Entries: 7 films that contain lead. For each, ionisation energy and minimum direct gap as calculated with rev-vdW-DF2 (VASP 6.6.1). Input structures: relaxed with PBEsol.

```
crystal         crystal structure    film  ionisation energy (eV)  minimum direct gap (eV)
Ge2SnPb(100)               Pmn2_1   4.4 Å                    4.55                      0.2
Pb2TeS(110)                P4/mmm  12.6 Å                    4.62                      0.5
SnPbSeS(11-20)                R3m   8.4 Å                    4.65                      1.0
PbTe(001)               rock salt  19.3 Å                    4.76                      0.9
Pb2SeS(11-20)                R-3m   4.3 Å                    4.94                      1.7
MgPbO3(11-20)                 R3c  10.8 Å                    7.17                      0.9
WPbO4(001)                 I4_1/a   6.0 Å                    7.43                      3.6
```

WPbO4(001) has the largest minimum direct gap in the table, 3.6 eV. Ge2SnPb(100) has the smallest, 0.2 eV. In most rows a higher ionisation energy goes with a larger minimum direct gap. MgPbO3(11-20) vs SnPbSeS(11-20): the ionisation energy of MgPbO3(11-20) is higher (7.17 eV vs 4.65 eV), its minimum direct gap smaller (0.9 eV vs 1.0 eV). Contrary to the trend.